Calculated density of states near the Fermi level, change in volume per atom, substitution energy and distance to the site's neighbours of indium-doped crystals

The table below lists the density of states near the Fermi level, change in volume per atom, substitution energy and distance to the site's neighbours of 10 indium-doped crystals. All values were calculated with PBE+D3(BJ) in GPAW.

| crystal | crystal structure | defect | DOS within 0.4 eV of the Fermi level (states/eV per atom) | change in volume (%) | substitution energy (eV) | mean distance to neighbours (Å) |
|---|---|---|---|---|---|---|
| TaWS4 | P-6m2 | In-doped, cell of 24 atoms | 0.24 | 2.10 | 4.2 | 2.570 |
| TaWSe2S2 | P-6m2 | In-doped, cell of 24 atoms | 0.28 | 2.29 | 3.9 | 2.592 |
| TiMoSeS3 | P3m1 | In-doped, cell of 24 atoms | 0.29 | 2.40 | 3.9 | 2.574 |
| HfTe2 | CdI2 type | In-doped, cell of 27 atoms | 0.31 | 1.87 | 2.6 | 2.958 |
| TaSnSe4 | P2/m | In-doped, cell of 24 atoms | 0.32 | -0.05 | 0.0 | 2.759 |
| TiSe2 | CdI2 type | In-doped, cell of 27 atoms | 0.35 | 3.18 | 3.1 | 2.702 |
| TiNbSn2S8 | P3m1 | In-doped, cell of 36 atoms | 0.37 | -0.51 | 0.7 | 2.578 |
| TiSnTe4 | P3m1 | In-doped, cell of 24 atoms | 0.58 | -0.50 | -0.1 | 2.909 |
| TaMoS4 | P-6m2 | In-doped, cell of 24 atoms | 0.59 | 3.83 | 4.8 | 2.573 |
| NbWTe2Se2 | P-6m2 | In-doped, cell of 24 atoms | 0.63 | 2.17 | 2.6 | 2.922 |

Of the crystals in the table, In-doped HfTe2 had the largest distance to the site's neighbours, at 2.958 Å, and In-doped TaWS4 the smallest, at 2.570 Å. The substitution energy and the distance to the site's neighbours tended to move in opposite directions: where the substitution energy was higher, the distance to the site's neighbours was usually smaller. An exception to this tendency was In-doped HfTe2: its substitution energy was higher than that of In-doped TaSnSe4 (2.6 eV against 0.0 eV), yet its distance to the site's neighbours was larger (2.958 Å against 2.759 Å). A mean distance to the site's neighbours of 2.930 Å was found for the 3 crystals that contain tellurium, and one of 2.621 Å for the rest. Defect energies were computed for the neutral state, taking the pure elements as the reference for atoms added or removed.